**Band gap and effective electron mass of crystals of space group Cm that contain oxygen**

Each row is one of 10 crystals of space group Cm that contain oxygen. The columns give the band gap and effective electron mass. These are calculated values, obtained with r2SCAN in VASP 6.6.1. Structure relaxation was done with PBE prior to the calculations listed here.

```
crystal,band gap (eV),electron mass (mₑ)
Lu3GaO6,3.5,0.42
Ta2O5,3.5,2.28
ZrTi5N4O6,2.0,1.37
Mg2ScGa3O8,3.1,0.32
MgZn5O6,1.5,0.22
Na3LiC2O6,4.4,0.66
In2SiGeO7,2.9,0.31
TaNbAl2O8,3.5,2.80
LuGa3O6,2.9,0.31
MgGeO3,0.5,0.28
```

Among these crystals, the band gap of Na3LiC2O6 is largest, at 4.4 eV. The band gap of MgGeO3 is smallest, at 0.5 eV. Sorting by band gap roughly sorts by effective electron mass too. Crystals with a larger band gap mostly have a larger effective electron mass. Compare Mg2ScGa3O8 and ZrTi5N4O6. Mg2ScGa3O8 has the larger band gap, 3.1 eV against 2.0 eV. But its effective electron mass is smaller, 0.32 mₑ against 1.37 mₑ. This also happens for Na3LiC2O6 and Ta2O5. Na3LiC2O6 has a larger band gap than Ta2O5 (4.4 eV vs. 3.5 eV). Its effective electron mass is still smaller than that of Ta2O5 (0.66 mₑ vs. 2.28 mₑ). 3 crystals in the table contain magnesium. Their mean band gap is 1.7 eV, against 3.2 eV for the rest.